The table lists the density and mean nearest-neighbour distance of 13 crystals of space group P4mm that contain oxygen, calculated with PET-OMAD-S in UPET 0.3.1. The mean atomic mass follows from the formula alone and was not calculated.

```json
[
  {"crystal": "CrTeO6", "mean atomic mass (u)": 34.4, "density (g/cm³)": 4.22, "mean nearest-neighbour distance (Å)": 1.77},
  {"crystal": "MoTeO6", "mean atomic mass (u)": 39.9, "density (g/cm³)": 4.64, "mean nearest-neighbour distance (Å)": 1.86},
  {"crystal": "WTeO6", "mean atomic mass (u)": 50.9, "density (g/cm³)": 5.93, "mean nearest-neighbour distance (Å)": 1.88},
  {"crystal": "IrWMoO9", "mean atomic mass (u)": 51.3, "density (g/cm³)": 6.30, "mean nearest-neighbour distance (Å)": 1.89},
  {"crystal": "Ti2SnPbO6", "mean atomic mass (u)": 51.8, "density (g/cm³)": 6.71, "mean nearest-neighbour distance (Å)": 1.97},
  {"crystal": "NaNbO3", "mean atomic mass (u)": 32.8, "density (g/cm³)": 4.38, "mean nearest-neighbour distance (Å)": 2.04},
  {"crystal": "RbNbO3", "mean atomic mass (u)": 45.3, "density (g/cm³)": 4.69, "mean nearest-neighbour distance (Å)": 2.08},
  {"crystal": "Ba2TiSnO6", "mean atomic mass (u)": 53.7, "density (g/cm³)": 6.64, "mean nearest-neighbour distance (Å)": 2.13},
  {"crystal": "PbZrO3", "mean atomic mass (u)": 69.3, "density (g/cm³)": 8.00, "mean nearest-neighbour distance (Å)": 2.13},
  {"crystal": "ZrSnPb2O6", "mean atomic mass (u)": 72.0, "density (g/cm³)": 8.52, "mean nearest-neighbour distance (Å)": 2.14},
  {"crystal": "HfSnPb2O6", "mean atomic mass (u)": 80.8, "density (g/cm³)": 9.66, "mean nearest-neighbour distance (Å)": 2.14},
  {"crystal": "SnPbO3", "mean atomic mass (u)": 74.8, "density (g/cm³)": 9.04, "mean nearest-neighbour distance (Å)": 2.14},
  {"crystal": "AgBiO2", "mean atomic mass (u)": 87.2, "density (g/cm³)": 9.64, "mean nearest-neighbour distance (Å)": 2.27}
]
```

The mean nearest-neighbour distance ranges from 1.77 Å for CrTeO6 to 2.27 Å for AgBiO2. A higher mean atomic mass tends to go with a larger mean nearest-neighbour distance. One exception is WTeO6 compared with NaNbO3: a higher mean atomic mass (50.9 u against 32.8 u), but a smaller mean nearest-neighbour distance (1.88 Å against 2.04 Å). IrWMoO9 also deviates. Its mean atomic mass of 51.3 u is higher than the 45.3 u of RbNbO3, but its mean nearest-neighbour distance of 1.89 Å is smaller than the 2.08 Å of RbNbO3.